# Crystals of space group Pnma that contain boron: lattice parameter a, formation energy and density

Calculations with SevenNet-0 in SevenNet provided the lattice parameter a, formation energy and density of 7 crystals of space group Pnma that contain boron, which are summarized in the table below. Only the mean atomic mass is not a calculated quantity here. It is fixed by the formula.

| crystal | a (Å) | mean atomic mass (u) | formation energy (eV/atom) | density (g/cm³) |
|---|---|---|---|---|
| Pt3B | 5.525 | 149.01 | -0.150 | 18.0 |
| Ni3B | 5.202 | 46.72 | -0.284 | 8.2 |
| Fe3B | 5.346 | 44.59 | -0.300 | 7.5 |
| CoB | 5.145 | 34.87 | -0.442 | 7.5 |
| MnB | 5.540 | 32.87 | -0.474 | 6.5 |
| CoWB | 5.719 | 84.53 | -0.524 | 13.6 |
| TiB | 6.086 | 29.34 | -0.899 | 4.6 |

- At the upper end of the lattice parameter a column stands TiB with 6.086 Å. At the lower end stands CoB with 5.145 Å.
- The formation energy and the lattice parameter a tend to move in opposite directions: a higher formation energy usually comes with a smaller lattice parameter a.
- Not every pair follows the rule. For Pt3B the formation energy is -0.150 eV/atom and for CoB it is -0.442 eV/atom, yet the lattice parameter a of Pt3B (5.525 Å) is larger than that of CoB (5.145 Å).